# Computed Poisson's ratio, Young's modulus and bulk modulus of selected crystals that contain tantalum

The following table gives calculated Poisson's ratio, Young's modulus and bulk modulus for 11 crystals that contain tantalum. The calculations used SevenNet-0+D3(BJ) and were carried out with SevenNet 0.13.0.

```
crystal,structure,Poisson's ratio,Young's modulus (GPa),bulk modulus (GPa)
TaSbBr8,P2/m,0.3199,15.94,14.8
KTaO3,R-3,0.3190,81.78,75.3
TaBi3O7,P-1,0.3135,112.15,100.2
YScTaNbO8,P2,0.3319,123.17,122.1
TaGaO4,C2/m,0.3461,159.63,172.9
NaLiTa2O6,R3,0.2482,176.01,116.5
ScTaGe2O8,I-4m2,0.3287,211.52,205.8
TaNbP2,Imm2,0.3346,211.64,213.3
LuTaO4,P2_1,0.2912,222.43,177.5
ScTaO4,P2_1,0.2877,228.48,179.3
ScTaSiGeO8,I-4m2,0.3215,230.27,215.0
```

Crystals with a higher Young's modulus tend to have a higher bulk modulus as well, although the relation is not strict. One case that departs from this is LuTaO4, whose Young's modulus of 222.43 GPa exceeds the 211.52 GPa of ScTaGe2O8, while its bulk modulus of 177.5 GPa is lower than the 205.8 GPa of ScTaGe2O8. A second departure from the tendency appears in the comparison of ScTaO4 with TaNbP2. Here ScTaO4 has the higher Young's modulus (228.48 GPa versus 211.64 GPa), whereas its bulk modulus, 179.3 GPa, is lower than the 213.3 GPa computed for TaNbP2. The mean bulk modulus is 180.6 GPa for the 4 crystals that contain scandium and 124.4 GPa for the rest of the table. Within the table, the bulk modulus is highest for ScTaSiGeO8, at 215.0 GPa, and lowest for TaSbBr8, at 14.8 GPa.